Here we collect the band gap, electron affinity and ionisation energy of 9 films with (10-11) faces. Every value was calculated with PBEsol, using the unnamed code.

```json
[
  {"crystal": "CoAs2O6(10-11)", "crystal structure": "P-31m", "film": "12.1 Å", "band gap (eV)": 0.30, "electron affinity (eV)": 5.7, "ionisation energy (eV)": 6.0},
  {"crystal": "MgZn2N2(10-11)", "crystal structure": "P-3m1", "film": "5.1 Å", "band gap (eV)": 0.24, "electron affinity (eV)": 3.6, "ionisation energy (eV)": 3.8},
  {"crystal": "KSbO3(10-11)", "crystal structure": "R-3", "film": "18.2 Å", "band gap (eV)": 2.51, "electron affinity (eV)": 2.3, "ionisation energy (eV)": 4.8},
  {"crystal": "CaSnO3(10-11)", "crystal structure": "R-3", "film": "9.1 Å", "band gap (eV)": 2.22, "electron affinity (eV)": 2.9, "ionisation energy (eV)": 5.1},
  {"crystal": "GeO2(10-11)", "crystal structure": "P3_121", "film": "10.3 Å", "band gap (eV)": 0.82, "electron affinity (eV)": 6.8, "ionisation energy (eV)": 7.6},
  {"crystal": "ZnGeO3(10-11)", "crystal structure": "R-3", "film": "12.4 Å", "band gap (eV)": 1.72, "electron affinity (eV)": 5.4, "ionisation energy (eV)": 7.1},
  {"crystal": "C(10-11)", "crystal structure": "R-3", "film": "13.4 Å, H-capped", "band gap (eV)": 2.85, "electron affinity (eV)": 1.0, "ionisation energy (eV)": 3.8},
  {"crystal": "Si(10-11)", "crystal structure": "P6_3/mmc", "film": "13.2 Å, H-capped", "band gap (eV)": 0.61, "electron affinity (eV)": 3.9, "ionisation energy (eV)": 4.5},
  {"crystal": "BaCd2As2(10-11)", "crystal structure": "P-3m1", "film": "13.9 Å", "band gap (eV)": 0.41, "electron affinity (eV)": 3.9, "ionisation energy (eV)": 4.3}
]
```

As a rule of thumb, the electron affinity tends to be larger where the ionisation energy is higher. There are exceptions. CaSnO3(10-11) goes against this: its ionisation energy is higher than that of BaCd2As2(10-11) (5.1 eV against 4.3 eV), yet its electron affinity is smaller (2.9 eV against 3.9 eV).

KSbO3(10-11) and MgZn2N2(10-11) also go against the trend: KSbO3(10-11) has the higher ionisation energy (4.8 eV against 3.8 eV), yet its electron affinity of 2.3 eV is smaller than the 3.6 eV of MgZn2N2(10-11). Of all the crystals in the table, GeO2(10-11) has the largest electron affinity at 6.8 eV, while C(10-11) has the smallest electron affinity at 1.0 eV.